### Survey of band gaps across crystals with the rock-salt structure

Calculations with HSE03 in VASP 6.6.1 provided the band gaps of 10 crystals with the rock-salt structure, which are presented in the following table. The geometries were taken from an earlier relaxation with PBE. Unlike the other columns, the mean atomic mass is not a result of the calculations but is obtained from the formula of each crystal.

| crystal | mean atomic mass (u) | band gap (eV) |
|---|---|---|
| TlCl | 120 | 3.134 |
| BeTe | 68 | 0.000 |
| MgO | 20 | 5.887 |
| AlN | 20 | 5.470 |
| LaBi | 174 | 0.000 |
| InAs | 95 | 0.000 |
| KF | 29 | 7.681 |
| ZnO | 41 | 2.218 |
| MgS | 28 | 3.508 |
| AlP | 29 | 0.000 |

On the whole, a higher mean atomic mass is accompanied by a smaller band gap. An exception is TlCl. Its mean atomic mass (120 u) is higher than that of AlP (29 u), yet its band gap, 3.134 eV, is larger than the 0.000 eV of AlP.